**Density of states near the Fermi level and change in volume per atom of point defects in crystals that contain silicon**

Using VASP with PBEsol, we computed the density of states near the Fermi level and change in volume per atom of 14 point defects in crystals that contain silicon. The results are listed in the table.

| crystal | crystal structure | defect | DOS within 0.4 eV of the Fermi level (states/eV per atom) | change in volume (%) |
|---|---|---|---|---|
| Co2NiSi6 | P-3m1 | 16.7% In | 0.324 | 9.61 |
| Ta5Si3 | I4/mcm | 16.7% Sb | 0.438 | 3.90 |
| WSiC2 | P3m1 | P-doped, −0.5% biaxial strain in the (0001) plane, cell of 32 atoms | 0.322 | 1.55 |
| TiTaSi2 | Immm | Hf-doped, cell of 32 atoms | 0.495 | 1.17 |
| TiSi | Cmmm | 12.5% Nb | 0.596 | 1.13 |
| SiC | I4/mmm | B-doped, +2% biaxial strain in the (001) plane, cell of 32 atoms | 0.172 | 0.85 |
| HfCoNiSi2 | C2/m | Ge-doped, cell of 30 atoms | 0.630 | 0.64 |
| Fe3Si | Fm-3m | As-doped, cell of 32 atoms | 0.816 | 0.63 |
| Hf2PtIrSi2 | Pmc2_1 | Ag-doped, cell of 24 atoms | 0.429 | 0.58 |
| TiTaSi4 | Amm2 | Al-doped, cell of 30 atoms | 0.370 | 0.10 |
| Zr6Co4Si5Ge | Cm | 16.7% Sc | 0.737 | 0.04 |
| PtSi | Pnma | 25% Pd, −2% biaxial strain in the (001) plane | 0.259 | -0.05 |
| NaAlSi | P4/nmm | Fe-doped, +0.75% biaxial strain in the (001) plane, cell of 24 atoms | 0.305 | -0.45 |
| Si2GeC | Pmm2 | N-doped, cell of 32 atoms | 0.218 | -0.93 |

I looked for a link between change in volume per atom and density of states near the Fermi level but found none that was clear in these data. For the 3 crystals that contain carbon, the mean density of states near the Fermi level came to 0.237 states/eV per atom, compared with 0.491 states/eV per atom for all the others.